For 12 crystals that contain iron I computed the density of states near the Fermi level and maximum atomic spin moment with LAK in VASP. The table gives the results. I used structures that had been relaxed beforehand with r2SCAN.

| crystal | structure | DOS within 0.2 eV of the Fermi level (states/eV per atom) | max. spin moment of an atom (μB) |
|---|---|---|---|
| Sr2TaFeO6 | P4/mmm | 0.105 | 4.140 |
| Ti2FeRuO6 | Cm | 0.126 | 3.726 |
| SrTiFe2O6 | P4/mmm | 0.300 | 3.714 |
| MnFeBi2O6 | R-3 | 0.303 | 3.698 |
| Ba2FePbO6 | Fm-3m | 0.118 | 3.523 |
| FeNiPt2 | P3m1 | 0.963 | 3.162 |
| Fe3Pt | Cu3Au type | 0.882 | 3.144 |
| Al2FeCo4W | R-3m | 0.294 | 3.107 |
| Fe2Sb | P4/nmm | 0.451 | 2.929 |
| Fe9Ni | P-6m2 | 1.007 | 2.856 |
| ThFe2 | I4/mmm | 1.004 | 2.688 |
| Fe2B | I4/mcm | 0.439 | 2.578 |

- Sr2TaFeO6 has the largest maximum atomic spin moment in the table (4.140 μB), and Fe2B has the smallest maximum atomic spin moment (2.578 μB).
- Broadly, the maximum atomic spin moment falls as the density of states near the Fermi level rises across the table, though not in every case.
- This does not hold for FeNiPt2 and Fe2B. With 0.963 states/eV per atom against 0.439 states/eV per atom, FeNiPt2 has the higher density of states near the Fermi level, yet its maximum atomic spin moment is larger: 3.162 μB against 2.578 μB.
- Averaged over the 5 crystals that contain oxygen, the maximum atomic spin moment is 3.760 μB, against 2.923 μB for the rest.